# Crystals that contain tantalum: Young's modulus, density and minimum optical phonon frequency

Below are the Young's modulus, density and minimum optical phonon frequency of 9 crystals that contain tantalum, each obtained from a PET-MAD-S 1.6 calculation in UPET 0.3.1.

| crystal | structure | Young's modulus (GPa) | density (g/cm³) | min. optical phonon at Γ (cm⁻¹) |
|---|---|---|---|---|
| TiTaSi2 | Immm | 189.1 | 7.9 | −44.03 |
| TaNb2C3 | Cm | 220.6 | 9.6 | 122.97 |
| Ta2AlC | R-3m | 253.1 | 11.6 | 125.84 |
| Ta2NbN3 | Imm2 | 512.7 | 12.8 | 123.17 |
| TaNb2CN2 | C2 | 475.2 | 10.2 | 215.86 |
| TaNb3As2N2 | Cm | 342.6 | 9.4 | 135.40 |
| Ta4Nb3C7 | R-3m | 332.6 | 11.5 | 62.19 |
| TaNbRe2 | P2/m | 207.9 | 16.6 | 98.34 |
| TaNb3Bi2As2 | Cm | 196.5 | 10.6 | 83.52 |

A higher Young's modulus mostly goes with a higher minimum optical phonon frequency in this table. Ta2NbN3 runs against this: its Young's modulus is higher than that of TaNb3As2N2 (512.7 GPa against 342.6 GPa), yet its minimum optical phonon frequency is lower (123.17 cm⁻¹ against 135.40 cm⁻¹). Negative entries in the phonon table denote imaginary frequencies. A structure with such a mode is not stable in this form.